Comparing volume per atom, density and minimum direct gap among crystals of space group Fmm2

For 10 crystals of space group Fmm2, the volume per atom, density and minimum direct gap were computed with PBE. The program used was CP2K. The table summarises the results.

```
crystal     volume per atom (Å³)  density (g/cm³)  minimum direct gap (eV)
Si3Sn                      25.32              3.3                    0.407
Cs2SnI3Br3                 44.91              4.1                    0.483
Si3Ge                      22.42              2.9                    0.490
AlGaIn2N4                  13.58              5.8                    0.712
AlGaIn2P4                  23.60              4.0                    1.165
Na3PSe2S2                  23.99              2.8                    1.506
K3PSe2S2                   30.66              2.5                    2.030
Si3SnO8                    20.29              2.3                    3.323
ZrSi3O8                    20.88              2.0                    4.821
HfSi3O8                    20.57              2.6                    4.858
```

Among these crystals, the minimum direct gap is largest for HfSi3O8 and smallest for Si3Sn, with values of 4.858 eV and 0.407 eV respectively. There is a general tendency for the minimum direct gap to be smaller where the density is higher. The tendency does not hold for every pair. Compare AlGaIn2N4 and Si3Sn: AlGaIn2N4 has the higher density (5.8 g/cm³ against 3.3 g/cm³), while its minimum direct gap is larger (0.712 eV against 0.407 eV). Averaged over the 3 crystals that contain oxygen, the minimum direct gap comes to 4.334 eV, compared with 0.970 eV for the others.